# Arsenic-doped crystals: calculated change in volume per atom and distance to the site's neighbours

Calculations with SevenNet-0+D3(BJ) in SevenNet provided the change in volume per atom and distance to the site's neighbours of the 12 arsenic-doped crystals listed here.

```
crystal     crystal structure                                                                defect  change in volume (%)  mean distance to neighbours (Å)
W2TeSe3                  P3m1                                            As-doped, cell of 24 atoms                -0.611                           2.5209
ZrHf2Se3S3               P3m1                                            As-doped, cell of 36 atoms                 1.129                           2.6998
MoSe2                P6_3/mmc                                            As-doped, cell of 24 atoms                 0.617                           2.5375
GaAlP2                    R3m  As-doped, −2.4% biaxial strain in the (0001) plane, cell of 32 atoms                 0.388                           2.4132
GaSe                    P-6m2                                            As-doped, cell of 32 atoms                -0.053                           2.4132
WSe2                 P6_3/mmc  As-doped, −0.5% biaxial strain in the (0001) plane, cell of 24 atoms                 0.718                           2.5310
Mo2Se3S                  P3m1                                            As-doped, cell of 24 atoms                 1.119                           2.5269
HfSn2S6                  C2/m                                            As-doped, cell of 27 atoms                -0.091                           2.6628
ZrSnS4                   P2/m                                            As-doped, cell of 24 atoms                 0.048                           2.7280
Ga3InTe4                 P3m1                                            As-doped, cell of 32 atoms                -0.887                           2.6118
ZrHfSe2S2                P3m1    As-doped, +1% biaxial strain in the (0001) plane, cell of 24 atoms                 0.867                           2.6835
Ga7InP8                 I-4m2                                            As-doped, cell of 32 atoms                 0.698                           2.4487
```

The mean distance to the site's neighbours is 2.7038 Å for the 3 crystals that contain zirconium and 2.5184 Å for all others. Within this set, knowing the change in volume per atom of a crystal says little about its distance to the site's neighbours.